Point defects in crystals that contain nickel: maximum shift of a host atom, defect formation energy and outward shift of the neighbours

For 9 point defects in crystals that contain nickel, the table gives the maximum shift of a host atom, defect formation energy and outward shift of the neighbours as calculated with MACE-MPA-0 in MACE.

```
crystal	crystal structure	defect	max. shift of a host atom (Å)	defect formation energy (eV)	mean outward shift of neighbours (Å)
NiSi	P2_13	Si vacancy, cell of 31 atoms	0.12	0.03	0.1
Al4Co2NiIr	Pmm2	Co-on-Ni antisite, cell of 32 atoms	0.02	0.15	0.0
Li2InNi	F-43m	Ni-on-Li antisite (next to 4 In and 4 Li), cell of 32 atoms	0.07	0.32	0.0
NiPtSiGe	Pm	Ni-on-Ge antisite (8-fold site), cell of 32 atoms	0.22	0.84	0.0
Co3NiSi8	Cmmm	Co-on-Si antisite (next to 4 Co), cell of 24 atoms	0.07	0.96	0.0
Al7Ni	C2/m	Al-on-Ni antisite, cell of 32 atoms	0.14	0.97	0.1
CoNiB	Fmmm	Ni vacancy, −2.4% biaxial strain in the (100) plane, cell of 23 atoms	0.15	1.24	0.0
V2CoNiSi2	R3m	Ni vacancy, cell of 23 atoms	0.32	1.26	-0.1
LiAlNi4Se8	F-43m	Se-on-Ni antisite, cell of 28 atoms	0.25	1.63	0.2
```

Looking at the maximum shift of a host atom column, the largest value belongs to the Ni vacancy in V2CoNiSi2 (0.32 Å) and the smallest to the Co-on-Ni antisite in Al4Co2NiIr (0.02 Å). A higher defect formation energy mostly goes with a larger maximum shift of a host atom in this table. The Al-on-Ni antisite in Al7Ni goes against this tendency. Its defect formation energy is higher than that of the Ni-on-Ge antisite in NiPtSiGe (0.97 eV against 0.84 eV), yet its maximum shift of a host atom, 0.14 Å, is smaller than the 0.22 Å of the Ni-on-Ge antisite in NiPtSiGe. The defect formation energy of the Ni vacancy in CoNiB (1.24 eV) is close to that of the Ni vacancy in V2CoNiSi2 (1.26 eV). Their maximum shift of a host atom, however, differs clearly: 0.15 Å for the Ni vacancy in CoNiB, 0.32 Å for the Ni vacancy in V2CoNiSi2.

The defects are neutral, and their energies are for atoms exchanged with the pure elements.